Electron affinity and surface energy of films with (100) faces

For 8 films with (100) faces, electron affinity and surface energy as calculated with PBEsol using VASP 6.6.1.

| crystal | crystal structure | film | electron affinity (eV) | surface energy (J/m²) |
|---|---|---|---|---|
| AlCuO2(100) | Pna2_1 | 7.8 Å | 3.982 | 1.00 |
| RbKS3(100) | Cmc2_1 | 7.4 Å | 2.903 | 0.26 |
| GaIn2As3(100) | I-4m2 | 4.2 Å | 3.948 | 0.48 |
| CuAgS(100) | Cmcm | 3.9 Å | 3.041 | 0.34 |
| Li3SbO4(100) | I4/mmm | 8.3 Å | 3.972 | 0.64 |
| ZrO2(100) | Pca2_1 | 5.3 Å | 3.627 | 1.28 |
| MgZn3S4(100) | Pmn2_1 | 7.7 Å | 3.387 | 0.48 |
| KMgBi(100) | P4/nmm | 9.7 Å | 2.956 | 0.43 |

Crystals with a higher surface energy mostly have a larger electron affinity. An exception is ZrO2(100): its surface energy is higher than that of Li3SbO4(100) (1.28 J/m² against 0.64 J/m²), yet its electron affinity is smaller (3.627 eV against 3.972 eV). The 3 crystals that contain oxygen have a mean surface energy of 0.97 J/m², the others 0.40 J/m².